Gathered in the table are 13 crystals that contain gallium, together with their mean nearest-neighbour distance and density as calculated with Quantum ESPRESSO using PBEsol. The mean atomic mass requires no calculation, since it is fixed by the formula of each crystal.

| crystal | mean nearest-neighbour distance (Å) | density (g/cm³) | mean atomic mass (u) |
|---|---|---|---|
| Al2Ga2GeO8 (C2/m) | 1.845 | 4.89 | 30 |
| YAl2GaO6 (R32) | 1.899 | 5.28 | 31 |
| Al3Ga3SbN5 (Cm) | 1.965 | 5.03 | 40 |
| Al2GaInP4 (I-42m) | 2.382 | 3.50 | 45 |
| Ga8AsN7 (P3m1) | 1.984 | 6.06 | 46 |
| Ga4As3N (P3m1) | 2.260 | 5.44 | 65 |
| Ga2SbN (Cm) | 2.144 | 6.17 | 69 |
| KGa2In (Heusler) | 3.116 | 5.23 | 73 |
| GaIn3As2P2 (P3m1) | 2.517 | 5.12 | 78 |
| GaMoAs (I4mm) | 2.645 | 8.92 | 80 |
| Zn2GaNiSb2 (P-4m2) | 2.580 | 7.19 | 84 |
| Ga3Au (Fm-3m) | 2.831 | 9.66 | 102 |
| MnGaPt2 (Heusler) | 2.655 | 14.84 | 129 |

The data suggest that the mean atomic mass is generally higher in crystals whose mean nearest-neighbour distance is larger. One pair that goes against it is KGa2In and Zn2GaNiSb2. Although KGa2In has the larger mean nearest-neighbour distance, 3.116 Å compared with 2.580 Å, its mean atomic mass of 73 u is lower than the 84 u of Zn2GaNiSb2.

Of the crystals in the table, KGa2In has the largest mean nearest-neighbour distance, at 3.116 Å, while Al2Ga2GeO8 has the smallest, at 1.845 Å. GaMoAs and MnGaPt2 have nearly the same mean nearest-neighbour distance, 2.645 Å and 2.655 Å, but clearly different mean atomic masses, 80 u and 129 u.